### The minimum optical phonon frequency and density of states at the Fermi level of crystals that contain silicon

For 7 crystals that contain silicon, the minimum optical phonon frequency and density of states at the Fermi level were calculated with PBE using SIESTA, and the results are collected in the following table. Unlike the other columns, the mean atomic mass does not come from the calculations. It is fixed by the formula of each crystal.

```
crystal	structure	min. optical phonon at Γ (cm⁻¹)	mean atomic mass (u)	DOS at the Fermi level (states/eV per atom)
ZnFeCoSi	F-43m	182.8	52.1	1.2
RuSi2	fluorite	233.2	52.4	0.9
CoSi2	fluorite	331.1	38.4	0.4
NiSi	P2_13	111.8	43.4	0.3
NiSi2	fluorite	303.4	38.3	0.3
NiSi	Pmmn	187.8	43.4	0.3
NiIrSi2	Pmn2_1	96.2	76.8	0.2
```

Sorting the crystals by mean atomic mass reveals a general tendency for the minimum optical phonon frequency to be lower where the mean atomic mass is higher. Comparing RuSi2 with NiSi (P2_13) shows a departure from the tendency: RuSi2 has the higher mean atomic mass (52.4 u versus 43.4 u) but the higher minimum optical phonon frequency (233.2 cm⁻¹ versus 111.8 cm⁻¹).